Below are the mean nearest-neighbour distance and density of 10 crystals that contain germanium. We calculated them with r2SCAN, using the unnamed plane-wave code. Unlike the other values, the mean atomic mass is simply worked out from the formula.

```
crystal              mean nearest-neighbour distance (Å)  density (g/cm³)  mean atomic mass (u)
Si9GeC4 (Cm)                                       1.960              3.1                 26.67
Al4Ga4SiGe3O20 (P1)                                1.768              4.3                 29.77
SiGe4 (Imm2)                                       2.420              4.8                 63.72
VGe2 (I4/mmm)                                      2.638              7.5                 65.40
Ga2Co3Ge2 (Immm)                                   2.380              8.5                 65.93
BaMg2Ge2 (I4/mmm)                                  2.881              4.4                 66.24
Ti2NiIrGe2 (Pmn2_1)                                2.484              9.4                 81.98
Si3Ge5Pb2 (I-4m2)                                  2.489              5.7                 86.18
GePb3O4 (I4mm)                                     2.150              8.2                 94.78
Pd3GePb2 (R-3m)                                    2.714             11.7                134.38
```

On the whole, a crystal with a higher density also has a higher mean atomic mass. This is a tendency, not a law. Ga2Co3Ge2 is an exception. Its density is higher than that of Si3Ge5Pb2 (8.5 g/cm³ against 5.7 g/cm³). Yet its mean atomic mass is lower: 65.93 u against 86.18 u. Si3Ge5Pb2 is the less dense crystal, though its atoms are heavier. That comes down to volume. Each atom occupies 25.0 Å³ in Si3Ge5Pb2 and 12.9 Å³ in Ga2Co3Ge2. Mass divided by volume per atom gives the density. Pd3GePb2 has the highest density in the table, at 11.7 g/cm³. Si9GeC4 has the lowest density, at 3.1 g/cm³. For the 4 crystals that contain silicon, the density averages 4.5 g/cm³. For all the others it averages 8.3 g/cm³.